This section collects the minimum direct gap, ionisation energy and electron affinity of 8 single layers. Every value was obtained from HSE06 calculations carried out in Quantum ESPRESSO. The geometries were taken from an earlier relaxation with PBEsol.

```
crystal  minimum direct gap (eV)  ionisation energy (eV)  electron affinity (eV)
Cs2O                         2.0                    2.30                    0.86
Cs2S                         2.3                    2.69                    0.77
AlN                          4.8                    6.05                    2.06
CuBr                         3.2                    6.31                    3.11
TaRhS4                       0.9                    6.34                    5.45
CaMg2I6                      4.7                    7.00                    2.39
BePO3                        5.4                    7.64                    2.83
CdBr2                        4.4                    7.93                    3.55
```

The electron affinity and the ionisation energy broadly rise together. Where the electron affinity is larger, the ionisation energy is usually higher too. Comparing CuBr with CaMg2I6 shows a departure from the tendency: CuBr has the larger electron affinity (3.11 eV versus 2.39 eV) but the lower ionisation energy (6.31 eV versus 7.00 eV). TaRhS4 and BePO3 also go against the tendency. Although the electron affinity of TaRhS4 is larger (5.45 eV compared with 2.83 eV for BePO3), its ionisation energy of 6.34 eV is lower than the 7.64 eV found for BePO3.